## Crystals of space group R3m: Young's modulus, formation energy, minimum optical phonon frequency and Debye temperature

The table lists Young's modulus, formation energy, minimum optical phonon frequency and Debye temperature for 17 crystals of space group R3m. We compute every value with PET-OMAD-S, running UPET.

```
crystal	Young's modulus (GPa)	formation energy (eV/atom)	min. optical phonon at Γ (cm⁻¹)	elastic Debye temperature (K)
Zn6HgTe7	53.2	-0.3560	17.46	197.90
InAuTe2	32.6	-0.1244	21.92	134.75
Ge3Pb	49.5	0.1922	23.56	188.06
Ge7Sn3	70.7	0.0472	31.85	250.95
Ga3Sb2P5	91.0	-0.1491	32.93	329.13
Ga5Sb2As2P	83.3	-0.2104	35.68	285.85
ZnHgS2	60.9	-0.4749	39.56	227.82
Al4Ga3As2P5	106.4	-0.4664	41.65	414.82
ZnInPTe	67.4	-0.3001	44.01	246.82
AlGa3InP5	101.6	-0.3743	44.66	379.77
ZnAlSbTe	68.0	-0.2586	47.22	251.81
AgSbSeS	57.3	-0.1835	69.24	215.56
MgSnTeSe	61.2	-0.6675	74.78	231.40
CaZnGaPt	69.9	-0.6237	85.43	228.41
Sc3AlInN5	302.4	-1.4329	98.52	713.39
Ti2TaNbN4	368.3	-1.5650	109.83	619.70
V2Ru3Ge2	236.3	-0.3470	127.35	429.84
```

If we scan the formation energy column, Ge3Pb comes out on top and Ti2TaNbN4 ends up at the bottom. The table shows a clear tendency. Crystals whose formation energy is higher mostly have a minimum optical phonon frequency that is lower. Take AgSbSeS and Zn6HgTe7. The formation energy of AgSbSeS is higher, -0.1835 eV/atom against -0.3560 eV/atom, but its minimum optical phonon frequency, 69.24 cm⁻¹, is higher than that of Zn6HgTe7, 17.46 cm⁻¹.